The table below lists the Poisson's ratio, mean nearest-neighbour distance and Debye temperature of 9 crystals of space group P1, which we calculate with PET-MAD-S 1.6 in UPET.

| crystal | Poisson's ratio | mean nearest-neighbour distance (Å) | elastic Debye temperature (K) |
|---|---|---|---|
| Zn4Si3GeN8 | 0.284 | 1.8208 | 634.37 |
| Zr3WO8 | 0.302 | 2.0661 | 525.99 |
| Si3SnSe7S | 0.233 | 2.2722 | 213.11 |
| Be2SiSnSb2As2 | 0.229 | 2.3725 | 332.35 |
| ZnCu2GeTeSe3 | 0.308 | 2.4326 | 250.11 |
| ZnAg2GeTe2Se2 | 0.352 | 2.5292 | 179.98 |
| In10SbAs6P3 | 0.305 | 2.6041 | 238.47 |
| MgIn2SnAs4 | 0.309 | 2.6148 | 235.41 |
| CdHg4Te4Se | 0.361 | 2.7643 | 133.37 |

In most cases, a crystal with a larger mean nearest-neighbour distance also has a higher Poisson's ratio. An exception is Be2SiSnSb2As2: its mean nearest-neighbour distance of 2.3725 Å is larger than that of Zn4Si3GeN8 (1.8208 Å), while its Poisson's ratio of 0.229 is lower than that of Zn4Si3GeN8 (0.284). Splitting the table, we find a mean Poisson's ratio of 0.249 for the 3 crystals that contain silicon and of 0.323 for the rest. The Poisson's ratio is highest for CdHg4Te4Se, at 0.361, and lowest for Be2SiSnSb2As2, at 0.229.